Calculated values of substitution energy and maximum gap near the Fermi level across sulfur-doped crystals that contain bromine

This table summarises the substitution energy and maximum gap near the Fermi level of 16 sulfur-doped crystals that contain bromine. Each value comes from a PBEsol calculation run in VASP.

```
crystal	crystal structure	defect	substitution energy (eV)	max. gap near the Fermi level (eV)
LiCrPBr	P3m1	S-doped, cell of 36 atoms	0.1	0.3
AgBr	rock salt	S-doped, cell of 32 atoms	1.0	0.4
Cs2PdBr4	P4/mmm	S-doped, cell of 28 atoms	2.1	0.7
Cs2PtIBr3	Amm2	S-doped, cell of 28 atoms	1.5	1.0
Ge4P2BrCl	–	S-doped, sheet, cell of 32 atoms	1.2	1.1
CsAg2Br3	Cmcm	S-doped, cell of 24 atoms	1.5	1.5
Ca6As2Br3Cl3	P-4m2	S-doped, cell of 28 atoms	2.1	1.6
NaAgBr2	R-3m	S-doped, cell of 28 atoms	1.9	1.8
AuBr	–	S-doped, sheet, cell of 36 atoms	1.0	1.8
Sr2BBrN2	R-3m	S-doped, cell of 24 atoms	2.1	2.6
Cs3Rb3IBr2Cl3	Cmm2	S-doped, cell of 36 atoms	3.1	3.3
KZn2BBr2O3	R32	S-doped, cell of 36 atoms	2.9	3.4
Rb2IBr	P4/mmm	S-doped, cell of 32 atoms	2.8	3.4
MgIBr	–	S-doped, sheet, cell of 36 atoms	1.7	3.5
Cs2BrCl	P4/mmm	S-doped, +1.2% biaxial strain in the (001) plane, cell of 32 atoms	3.2	3.7
Li2BrCl	Imma	S-doped, cell of 32 atoms	2.8	4.3
```

- S-doped Cs2BrCl tops the table for substitution energy with 3.2 eV, while S-doped LiCrPBr comes last with 0.1 eV.
- There is a broad tendency for a higher substitution energy to go with a larger maximum gap near the Fermi level.
- Compare S-doped Cs2PdBr4 with S-doped AuBr: the former has the higher substitution energy, at 2.1 eV against 1.0 eV, but its maximum gap near the Fermi level of 0.7 eV is smaller than the 1.8 eV of S-doped AuBr.
- For the 5 entries that contain chlorine, the mean substitution energy comes to 2.5 eV. For all other entries it is 1.7 eV.

Each defect is neutral, and its energy assumes that atoms are exchanged with the pure elements.